Calculated median optical transition energy, extinction coefficient at 589 nm, extinction coefficient at 193 nm and refractive index at 193 nm for 14 crystals that contain aluminium follow. Method: PBEsol, program: GPAW.

```
crystal               structure  median optical transition energy (eV)  extinction coefficient at 589 nm  extinction coefficient at 193 nm  refractive index at 193 nm
AlGaSbAs                   Pmm2                                  3.438                              1.09                              2.38                         0.8
AlGa2Ag3S6                 P31m                                  4.364                              0.59                              2.22                         2.3
AlCuSe2                P6_3/mmc                                  4.802                              0.30                              2.28                         1.9
AlGa3Te2Se2S2                P1                                  4.789                              0.25                              2.08                         1.9
Al2AsN                       Cm                                  4.606                              0.16                              2.20                         1.9
AlCuS2                    I-42d                                  5.806                              0.12                              1.94                         3.1
Al3B3SbP2N3                P31m                                  5.173                              0.12                              1.96                         2.7
AlAg2BS4                    I-4                                  5.529                              0.00                              1.74                         2.3
LaAlO3         cubic perovskite                                  8.648                              0.00                              0.57                         2.6
Na2AlBS4                    I-4                                  6.374                              0.00                              2.08                         2.4
Al2TeSeS                     Cc                                  5.218                              0.00                              2.13                         1.9
LaYAl2O6                 P4/mmm                                  8.547                              0.00                              1.02                         2.7
Al2TeS2                  I4_1md                                  5.415                              0.00                              2.04                         2.0
AlN                    wurtzite                                  8.555                              0.00                              1.02                         3.2
```

At the top of the median optical transition energy range is LaAlO3 with 8.648 eV. At the bottom is AlGaSbAs with 3.438 eV. Crystals with a higher extinction coefficient at 193 nm mostly have a lower median optical transition energy. An exception: Na2AlBS4 has a higher extinction coefficient at 193 nm than Al3B3SbP2N3 (2.08, 1.96), while its median optical transition energy of 6.374 eV is higher than the 5.173 eV of Al3B3SbP2N3. For the 3 crystals that contain gallium, the mean median optical transition energy comes to 4.197 eV. The other crystals give 6.243 eV.